**Crystals that contain fluorine: volume per atom and formation energy**

We calculated the volume per atom and formation energy of 10 crystals that contain fluorine with r2SCAN+D3(BJ). The runs were done in VASP. The table shows the results. The mean atomic mass is not a calculated result. It follows from the formula.

```
crystal              mean atomic mass (u)  volume per atom (Å³)  formation energy (eV/atom)
Na4SrTe2F2 (P4/mmm)                  52.5                 30.47                      −1.824
BiTeF (P6_3mc)                      118.5                 26.90                      −1.217
AuBiF4 (Cmmm)                        80.3                 18.65                      −1.667
AuAsF4 (Cmmm)                        58.0                 16.02                      −1.339
As2I2F11 (C2)                        40.8                 15.92                      −1.994
AuPF4 (Cmmm)                         50.7                 15.05                      −1.294
AgF2 (Pbca)                          48.6                 13.62                      −1.300
TiSb2O6F2 (P-3m1)                    38.7                 13.58                      −1.962
VF4 (P2_1/c)                         25.4                 12.09                      −3.083
Li2MgCuF6 (P4/mmm)                   21.6                 11.65                      −2.745
```

Crystals with a higher formation energy mostly have a higher mean atomic mass. AuPF4 is an exception. Its formation energy is higher than that of AuBiF4 (−1.294 eV/atom against −1.667 eV/atom). But its mean atomic mass is lower: 50.7 u against 80.3 u. AgF2 and Na4SrTe2F2 are another exception. AgF2 has the higher formation energy (−1.300 eV/atom against −1.824 eV/atom), but its mean atomic mass is lower: 48.6 u against 52.5 u. The formation energy ranges from −3.083 eV/atom for VF4 to −1.217 eV/atom for BiTeF.